## Crystals that contain cobalt, calculated maximum atomic spin moment, volume per atom and Fermi velocity

For 6 crystals that contain cobalt, the maximum atomic spin moment, volume per atom and Fermi velocity were calculated with PBE using the unnamed plane-wave code. The results are given below.

\begin{tabular}{lrrr}
\hline
crystal & max. spin moment of an atom (μB) & volume per atom (Å³) & mean Fermi velocity (×10⁵ m/s) \\
\hline
TiCo2Bi (Heusler) & 0.934 & 15.121 & 1.404 \\
MnFe2Co (P2/m) & 2.299 & 11.384 & 2.279 \\
FeCoPt2 (P4/mmm) & 3.095 & 13.778 & 3.698 \\
FeCoNiPt (P4mm) & 2.812 & 12.500 & 2.683 \\
CoNi2Pt (C2/m) & 1.804 & 12.296 & 2.554 \\
MnCoRu2 (Imm2) & 2.687 & 12.848 & 2.598 \\
\hline
\end{tabular}

The maximum atomic spin moment ranges from 0.934 μB for TiCo2Bi to 3.095 μB for FeCoPt2. As a rule, though with exceptions, the crystals with a higher Fermi velocity also have a larger maximum atomic spin moment. CoNi2Pt and MnFe2Co run against this tendency: CoNi2Pt has the higher Fermi velocity (2.554 ×10⁵ m/s against 2.279 ×10⁵ m/s), yet its maximum atomic spin moment is smaller (1.804 μB against 2.299 μB). CoNi2Pt and MnCoRu2 have nearly the same Fermi velocity (2.554 ×10⁵ m/s and 2.598 ×10⁵ m/s), but their maximum atomic spin moment differs clearly: 1.804 μB against 2.687 μB.